The following values are calculated, not measured: band gap and maximum zone-centre phonon frequency without LO shift for 8 crystals of space group Cm, obtained with PBE in VASP 6.6.1. The mean atomic mass requires no calculation beyond the formula itself.

```
crystal     band gap (eV)  max. phonon at Γ, no LO shift (cm⁻¹)  mean atomic mass (u)
Ge2BiSbTe5          0.362                                161.01                 123.8
GaIn5As6            0.000                                223.48                  91.1
Zn2CdHgS4           0.809                                308.98                  71.5
Ga4SbAsP2           0.000                                347.59                  67.2
HfIn2GeO7           2.383                                914.59                  53.9
Y2ScNbO7            4.186                                851.93                  38.9
Al4GaAsP4           1.486                                427.57                  37.6
Sc2TiGeO7           4.047                                907.87                  29.3
```

The 3 crystals that contain oxygen have a mean band gap of 3.539 eV, against 0.531 eV for the others. There is a general tendency for the band gap to be larger in crystals whose maximum zone-centre phonon frequency without LO shift is higher, with some departures. Compare HfIn2GeO7 with Y2ScNbO7. The maximum zone-centre phonon frequency without LO shift is 914.59 cm⁻¹ for HfIn2GeO7 and 851.93 cm⁻¹ for Y2ScNbO7, so it is higher for HfIn2GeO7, yet the band gap of HfIn2GeO7, 2.383 eV, is smaller than the 4.186 eV of Y2ScNbO7. It is usual for PBE to give band gaps below the measured ones. It should be kept in mind that such calculations do not show whether every one of these crystals can be made. Some are known only as hypothetical structures.